For 7 crystals of space group I4_1md that contain nitrogen I calculated the elastic constant C11, shear modulus and lattice parameter c with PET-OMat-S, using UPET. The results are in the table.

<table>
<tr><th>crystal</th><th>C11 (GPa)</th><th>shear modulus (GPa)</th><th>c (Å)</th></tr>
<tr><td>VMnN</td><td>354.3</td><td>77.14</td><td>8.20</td></tr>
<tr><td>TiWN</td><td>417.2</td><td>81.23</td><td>8.30</td></tr>
<tr><td>TiMoN</td><td>386.7</td><td>75.24</td><td>8.43</td></tr>
<tr><td>TiNbCN</td><td>575.5</td><td>164.62</td><td>8.85</td></tr>
<tr><td>HfNbCN</td><td>565.4</td><td>154.58</td><td>9.14</td></tr>
<tr><td>ZrNbCN</td><td>547.5</td><td>155.97</td><td>9.18</td></tr>
<tr><td>NbN</td><td>635.2</td><td>203.46</td><td>10.40</td></tr>
</table>

Sorting by shear modulus roughly sorts by elastic constant C11 too, since higher shear moduli tend to come with higher elastic constants C11. An exception is VMnN: its shear modulus is higher than that of TiMoN (77.14 GPa against 75.24 GPa), yet its elastic constant C11 is lower (354.3 GPa against 386.7 GPa).